## Maximum shift of a host atom, defect formation energy and maximum gap near the Fermi level for a set of point defects in crystals that contain tin

The table below lists the maximum shift of a host atom, defect formation energy and maximum gap near the Fermi level of 11 point defects in crystals that contain tin. All values were calculated with PBE in the unnamed code.

\begin{tabular}{lrrrrr}
\hline
crystal & crystal structure & defect & max. shift of a host atom (Å) & defect formation energy (eV) & max. gap near the Fermi level (eV) \\
\hline
ZrHf2Si4SnO16 & Immm & Si vacancy (site 2 of 2), cell of 23 atoms & 0.633 & 11.85 & 2.575 \\
Cd2SnO4 & Pbam & Cd vacancy, cell of 27 atoms & 0.816 & 4.30 & 0.457 \\
Si2GeSnO8 & Cmmm & O vacancy (next to 1 O, 2 Si and 1 Sn), cell of 23 atoms & 0.816 & 3.42 & 2.372 \\
PtSn2Se3S3 & – & Se vacancy (site 1 of 3), sheet, cell of 26 atoms & 0.586 & 1.57 & 0.522 \\
SnPbTeS & R3m & Sn vacancy, cell of 27 atoms & 0.297 & 1.37 & 0.506 \\
SiGe2Sn3N8 & Pm & Sn-on-Ge antisite (site 2 of 2), cell of 28 atoms & 0.230 & 1.19 & 0.777 \\
Cs2SnCl6 & Fm-3m & H interstitial, cell of 37 atoms & 0.797 & 1.05 & 1.992 \\
Na2CoSnO4 & C2/m & Co vacancy, cell of 31 atoms & 0.306 & 0.52 & 0.380 \\
Si7Ge4Sn & Cm & Sn-on-Si antisite (site 1 of 7), cell of 24 atoms & 0.216 & 0.49 & 0.208 \\
TiSn3SeS7 & – & Se-on-S antisite (site 3 of 5), sheet, cell of 36 atoms & 0.037 & 0.12 & 0.495 \\
Si3Sn & P-4m2 & Li interstitial, cell of 33 atoms & 0.048 & 0.07 & 0.204 \\
\hline
\end{tabular}

The maximum gap near the Fermi level and the defect formation energy tend to go together in this table: a larger maximum gap near the Fermi level usually comes with a higher defect formation energy. Compare the H interstitial in Cs2SnCl6 with the Cd vacancy in Cd2SnO4. Although the H interstitial in Cs2SnCl6 has the larger maximum gap near the Fermi level (1.992 eV versus 0.457 eV), its defect formation energy of 1.05 eV is lower than the 4.30 eV of the Cd vacancy in Cd2SnO4. The defects are neutral, and their energies are for atoms exchanged with the pure elements.